Below are the band gaps of 8 crystals of space group R-3m that contain bromine. The values come from r2SCAN calculations done in the unnamed plane-wave code, not from measurement. Unlike the other columns, the mean atomic mass needs no calculation. The formula gives it.

| crystal | band gap (eV) | mean atomic mass (u) |
|---|---|---|
| TlBr2 | 0.00 | 121.4 |
| Ag2BrCl | 1.32 | 82.8 |
| NiBr2 | 1.74 | 72.8 |
| MnBr2 | 2.59 | 71.6 |
| RbAgBr2 | 2.75 | 88.3 |
| Na2BrF | 3.80 | 36.2 |
| Na2IBr | 4.05 | 63.2 |
| Rb2BrCl | 5.03 | 71.6 |

A rough rule holds in this set. A higher mean atomic mass tends to come with a smaller band gap. Treat it as a tendency only. Not every pair follows the trend. For RbAgBr2 the mean atomic mass is 88.3 u and the band gap is 2.75 eV. For NiBr2 they are 72.8 u and 1.74 eV. So RbAgBr2 has the higher mean atomic mass, but its band gap is larger.